# Density of states near the Fermi level and volume per atom for crystals that contain magnesium

The table gives density of states near the Fermi level and volume per atom for 19 crystals that contain magnesium, calculated with r2SCAN in the unnamed code.

\begin{tabular}{lrrr}
\hline
crystal & structure & DOS within 0.2 eV of the Fermi level (states/eV per atom) & volume per atom (Å³) \\
\hline
Ba4MgCdSn2 & R-3m & 0.213 & 38.5 \\
CaYMg4 & F-43m & 0.622 & 27.0 \\
Mg2SiPb & P6\_3/mmc & 0.495 & 24.6 \\
Y3Mg3CuAg2 & Amm2 & 0.887 & 22.7 \\
MgAuSn & half-Heusler & 0.336 & 22.3 \\
LiMg7 & P-6m2 & 0.345 & 22.1 \\
Mg2Sc6C & Fm-3m & 1.001 & 21.9 \\
MgGeBiN & P3m1 & 0.121 & 21.8 \\
Sr2MgReS6 & I4/m & 0.361 & 21.7 \\
Lu3MgO & Pm-3m & 0.472 & 20.5 \\
MgCuSn & half-Heusler & 0.334 & 19.7 \\
MgAu & P4/nmm & 0.337 & 18.4 \\
MgSc2N & P6\_3/mmc & 0.931 & 17.8 \\
MgAg7 & P-6m2 & 0.309 & 17.4 \\
MgAl5 & C2/m & 0.343 & 16.9 \\
MgZr2IN3 & P4/mmm & 0.220 & 15.5 \\
LiMgPt6 & P4/mmm & 0.716 & 14.7 \\
MgZnW2O6 & R3 & 0.518 & 10.6 \\
MgCuH3F & Amm2 & 0.075 & 9.9 \\
\hline
\end{tabular}

The lowest density of states near the Fermi level is that of MgCuH3F, 0.075 states/eV per atom. The highest is that of Mg2Sc6C, 1.001 states/eV per atom. Knowing the density of states near the Fermi level of a crystal in this table says little about its volume per atom.